# Films that contain selenium: mean nearest-neighbour distance, minimum direct gap, electron affinity and surface energy

For 7 films that contain selenium we compute the mean nearest-neighbour distance, minimum direct gap, electron affinity and surface energy with PBE, using GPAW 26.7.0, and collect the results in the table below.

```
crystal,crystal structure,film,mean nearest-neighbour distance (Å),minimum direct gap (eV),electron affinity (eV),surface energy (J/m²)
ZnGeSeC(11-20),R3m,7.1 Å,2.08,0.9,4.269,0.555
Cd2TeSe(11-20),P3m1,6.8 Å,2.67,1.7,3.953,0.200
Ga2SeS2(100),Imm2,7.5 Å,2.28,2.3,3.939,0.296
Pb3TeSe2(100),Immm,9.6 Å,3.02,0.8,3.794,0.186
GePbSe2(110),P4/mmm,11.9 Å,2.71,0.9,3.593,-0.015
Pb2SeS(100),Pmmn,8.6 Å,2.78,1.3,3.432,0.230
MgZnSeS(11-20),P3m1,4.1 Å,2.33,3.1,3.238,0.348
```

The table shows a general tendency for the mean nearest-neighbour distance to drop as the surface energy grows. One exception concerns Pb3TeSe2(100) and GePbSe2(110): Pb3TeSe2(100) has the higher surface energy, 0.186 J/m² compared with −0.015 J/m², but its mean nearest-neighbour distance, 3.02 Å, is larger than the 2.71 Å of GePbSe2(110). If we separate the 3 crystals that contain lead from the rest, their mean surface energy is 0.134 J/m², against 0.350 J/m² for the remainder.